Elastic constant C44, longitudinal speed of sound and shear modulus computed for a set of crystals of four elements

For 11 crystals of four elements, the elastic constant C44, longitudinal speed of sound and shear modulus were calculated with PET-MAD-S 1.6 in UPET 0.3.1 and are given in the table.

<table>
<tr><th>crystal</th><th>structure</th><th>C44 (GPa)</th><th>longitudinal speed of sound (km/s)</th><th>shear modulus (GPa)</th></tr>
<tr><td>Cd6TeSeS4</td><td>P3m1</td><td>13.1</td><td>3.80</td><td>15.37</td></tr>
<tr><td>LiAl2AgTe4</td><td>I-4</td><td>22.5</td><td>3.53</td><td>16.23</td></tr>
<tr><td>MgZn2Te2Se</td><td>P3m1</td><td>18.7</td><td>3.89</td><td>21.39</td></tr>
<tr><td>HgSnTeSe</td><td>P4/mmm</td><td>14.1</td><td>3.18</td><td>21.73</td></tr>
<tr><td>Mg2GeSnAs4</td><td>I-4</td><td>35.2</td><td>4.53</td><td>25.11</td></tr>
<tr><td>TaRe3Te4S4</td><td>R3m</td><td>23.1</td><td>3.47</td><td>28.45</td></tr>
<tr><td>Ti4AlBiC2</td><td>P-6m2</td><td>57.7</td><td>6.03</td><td>76.52</td></tr>
<tr><td>TiNbAlC</td><td>R3m</td><td>94.4</td><td>7.41</td><td>100.85</td></tr>
<tr><td>Nb6AlSiC4</td><td>P-6m2</td><td>166.7</td><td>7.15</td><td>112.28</td></tr>
<tr><td>Ti4VC2N3</td><td>R3m</td><td>184.0</td><td>9.36</td><td>159.16</td></tr>
<tr><td>TaV2CN2</td><td>P3m1</td><td>192.0</td><td>7.93</td><td>225.13</td></tr>
</table>

Among these crystals, the elastic constant C44 is highest for TaV2CN2 (192.0 GPa) and lowest for Cd6TeSeS4 (13.1 GPa). The elastic constant C44 and the shear modulus tend to rise together across the table. Compared with HgSnTeSe, LiAl2AgTe4 goes against the tendency. Its elastic constant C44 is higher (22.5 GPa against 14.1 GPa), but its shear modulus is lower (16.23 GPa against 21.73 GPa). For the 5 crystals that contain carbon, the mean elastic constant C44 is 139.0 GPa, against 21.1 GPa for the rest. Whether all of these crystals can be made is not shown by the calculations. Some exist only on paper.